## Formation energy and effective electron mass in a set of crystals that contain oxygen

For 13 crystals that contain oxygen, the formation energy and effective electron mass were calculated with PBEsol, using GPAW 26.7.0, and the results are collected in the following table.

| crystal | structure | formation energy (eV/atom) | electron mass (mₑ) |
|---|---|---|---|
| ZnO | zinc blende | -1.456 | 0.114 |
| In2O3 | Ia-3 | -1.659 | 0.172 |
| MgCd3Sn2O8 | Pm | -1.612 | 0.178 |
| NbSbO4 | Cmmm | -2.003 | 0.225 |
| SnO2 | P6_3/mmc | -1.237 | 0.251 |
| ZrTiPb2O6 | P4/mmm | -2.405 | 0.265 |
| Hf2GeSnO8 | Immm | -2.594 | 0.335 |
| Mg2SiSnO6 | Cc | -2.378 | 0.378 |
| Ca2TiPbO6 | I4/m | -2.441 | 0.418 |
| Si3CO8 | P3m1 | -2.169 | 0.608 |
| Hf2GeO6 | C222 | -2.639 | 0.627 |
| Ba3Zr2SnO9 | P-3m1 | -3.043 | 0.762 |
| NiWO4 | P2/c | -1.701 | 0.882 |

As the effective electron mass increases, the formation energy mostly decreases. Not every pair follows this pattern. For NiWO4 the effective electron mass is 0.882 mₑ and for Hf2GeSnO8 it is 0.335 mₑ, so NiWO4 has the larger effective electron mass, yet the formation energy of NiWO4, -1.701 eV/atom, is higher than the -2.594 eV/atom of Hf2GeSnO8. SnO2 shows the highest formation energy in the table (-1.237 eV/atom), while the lowest belongs to Ba3Zr2SnO9 (-3.043 eV/atom).